The formation energy, shear modulus and elastic constant C12 of crystals of space group P-42m

The table below lists the formation energy, shear modulus and elastic constant C12 of 10 crystals of space group P-42m, all of which were calculated with PET-OMat-S in UPET.

| crystal | formation energy (eV/atom) | shear modulus (GPa) | C12 (GPa) |
|---|---|---|---|
| NaLi2ZrCuSe4 | -1.07 | 8 | 13 |
| NaLi2HfCuSe4 | -1.07 | 7 | 13 |
| Zn2CdHgTe4 | -0.38 | 17 | 30 |
| In4SbAs2P | -0.18 | 24 | 35 |
| Si14SnPb | 0.13 | 47 | 52 |
| Cu2AuAsS4 | -0.08 | 19 | 64 |
| B4SbAs2P | 0.07 | 108 | 64 |
| YAlGa2N4 | -0.85 | 59 | 120 |
| AlGa2BN4 | -0.73 | 140 | 139 |
| GeSnC6 | 1.19 | 138 | 140 |

For the rest of the table the mean elastic constant C12 is 83 GPa, whereas for the 3 crystals that contain copper it is 30 GPa. Looking across the table, the elastic constant C12 and the shear modulus mostly move together, so that a higher elastic constant C12 usually comes with a higher shear modulus. Against this trend, Cu2AuAsS4 combines a higher elastic constant C12 than Si14SnPb (64 GPa versus 52 GPa) with a shear modulus that is lower (19 GPa versus 47 GPa).